# Densities of states near the Fermi level, computed for crystals that contain gallium

For 16 crystals that contain gallium, this entry gives densities of states near the Fermi level as obtained from r2SCAN+SOC calculations in the unnamed code. The crystal structures had been relaxed with r2SCAN before these calculations. Being fixed by the formula, the mean atomic mass is listed for reference and was not calculated.

```
crystal	structure	mean atomic mass (u)	DOS within 0.2 eV of the Fermi level (states/eV per atom)
GaIn4Bi2P3	Imm2	103.99	0.038
Ga2PN	P3m1	46.11	0.061
AlGa4Sb4N	R3m	80.69	0.094
GaIn2Bi3	I-4m2	154.38	0.113
Zn3Ga2Ag3	Pmm2	82.40	0.204
HfGaNi	P-62m	102.30	0.280
SrAl2GaSi	P-3m1	47.88	0.294
Ga2Re	P6_3/mmc	108.55	0.361
GaAgSn	R3m	98.77	0.368
CaZn3Ga	I4mm	61.19	0.369
SrZn3Ga	I4mm	70.70	0.408
Ga2TlCuTe4	I-42m	114.72	0.493
TiGa3	Cu3Au type	64.26	0.517
BaZn3Ga	I4mm	80.64	0.536
Y4GaAgHg2	R-3m	116.80	0.721
LaGa2Pd2	I4/mmm	98.24	0.750
```

- Between GaIn4Bi2P3, at 0.038 states/eV per atom, and LaGa2Pd2, at 0.750 states/eV per atom, lie all other densities of states near the Fermi level of the table.
- In this set, the density of states near the Fermi level does not follow the mean atomic mass in any recognizable way.
- Down one group of the periodic table, with only one element changed, the density of states near the Fermi level rises at each step: CaZn3Ga 0.369 states/eV per atom, SrZn3Ga 0.408 states/eV per atom, BaZn3Ga 0.536 states/eV per atom.
- Similar mean atomic mass does not imply similar density of states near the Fermi level: AlGa4Sb4N (80.69 u, 0.094 states/eV per atom) and BaZn3Ga (80.64 u, 0.536 states/eV per atom) show this.

Not all of these crystals need exist outside of calculations, since calculations of this kind do not show whether they can be made.